## Densities of crystals of space group P4_2/mnm that contain oxygen

For 9 crystals of space group P4_2/mnm that contain oxygen, the densities were obtained from r2SCAN+D3(BJ) calculations in the unnamed plane-wave code and are collected in the following table. The values of the mean atomic mass follow from the formula of each crystal and are not computed quantities.

| crystal | mean atomic mass (u) | density (g/cm³) |
|---|---|---|
| VO2 | 28 | 4.758 |
| BeO | 13 | 2.952 |
| ZrO2 | 41 | 5.337 |
| SnO2 | 50 | 6.949 |
| ZnO | 41 | 5.530 |
| TiO2 | 27 | 4.284 |
| MgBi2O6 | 60 | 7.886 |
| O | 16 | 1.480 |
| MgSb2O6 | 40 | 6.041 |

- Among the crystals considered, MgBi2O6 has the highest density, at 7.886 g/cm³, while the lowest density, 1.480 g/cm³, is obtained for O.
- Crystals with a higher density tend to have a higher mean atomic mass as well.
- A deviation is observed for MgSb2O6 compared with ZrO2. Its density is higher (6.041 g/cm³ against 5.337 g/cm³), but its mean atomic mass (40 u) is lower than that of ZrO2 (41 u).
- For ZrO2, a higher mean atomic mass is found than for MgSb2O6, yet its density is lower. The reason is the volume per atom, which amounts to 12.8 Å³ for ZrO2 and 11.1 Å³ for MgSb2O6. Because the density is the ratio of mean atomic mass to volume per atom, the larger volume of ZrO2 accounts for the difference.